Listed below are the volume per atom, density and density of states near the Fermi level of 15 crystals that contain sulfur, as calculated with PBEsol in VASP 6.6.1. Of the listed quantities, only the mean atomic mass is not a calculated result, since the formula fixes it.

| crystal | structure | mean atomic mass (u) | volume per atom (Å³) | density (g/cm³) | DOS within 0.2 eV of the Fermi level (states/eV per atom) |
|---|---|---|---|---|---|
| InBSBr4 | F-43m | 68 | 29.114 | 3.889 | 1.883 |
| VS | Pnma | 42 | 13.010 | 5.297 | 0.895 |
| Rb2Cu3S4 | Fmmm | 54 | 23.203 | 3.895 | 0.869 |
| NaS | CsCl type | 28 | 18.728 | 2.441 | 0.859 |
| LiNiSe2S2 | P2/m | 48 | 17.294 | 4.604 | 0.552 |
| NbSO | Pmn2_1 | 47 | 15.402 | 5.066 | 0.501 |
| Mn4CdS5 | R-3m | 49 | 16.115 | 5.075 | 0.468 |
| Zr2S | P6_3/mmc | 72 | 19.757 | 6.010 | 0.435 |
| CdAu2GeS4 | Amm2 | 88 | 22.390 | 6.556 | 0.338 |
| GeAs2Te2S2 | I-4m2 | 77 | 22.691 | 5.664 | 0.323 |
| Hg2SnTeS2 | Imm2 | 119 | 23.866 | 8.252 | 0.315 |
| Hg3SnTeS3 | Pmm2 | 118 | 22.889 | 8.563 | 0.254 |
| TaAsS4 | Cmmm | 64 | 20.614 | 5.157 | 0.241 |
| CdSnS2 | P4/mmm | 74 | 21.576 | 5.681 | 0.189 |
| Cd2Pb2TeSe2S | P4/mmm | 120 | 26.129 | 7.601 | 0.184 |

As a tendency, density of states near the Fermi level drops as density grows. Entries with a higher density generally show a lower density of states near the Fermi level. Not every pair follows this. Zr2S has a higher density than TaAsS4, 6.010 g/cm³ against 5.157 g/cm³, yet its density of states near the Fermi level is higher: 0.435 states/eV per atom against 0.241 states/eV per atom. In the comparison of VS with LiNiSe2S2, the tendency breaks down as well. The density is higher for VS (5.297 g/cm³) than for LiNiSe2S2 (4.604 g/cm³), but the density of states near the Fermi level of VS, 0.895 states/eV per atom, is higher than the 0.552 states/eV per atom found for LiNiSe2S2. The 4 crystals that contain tellurium have a mean density of states near the Fermi level of 0.269 states/eV per atom. For the others, the mean is 0.657 states/eV per atom.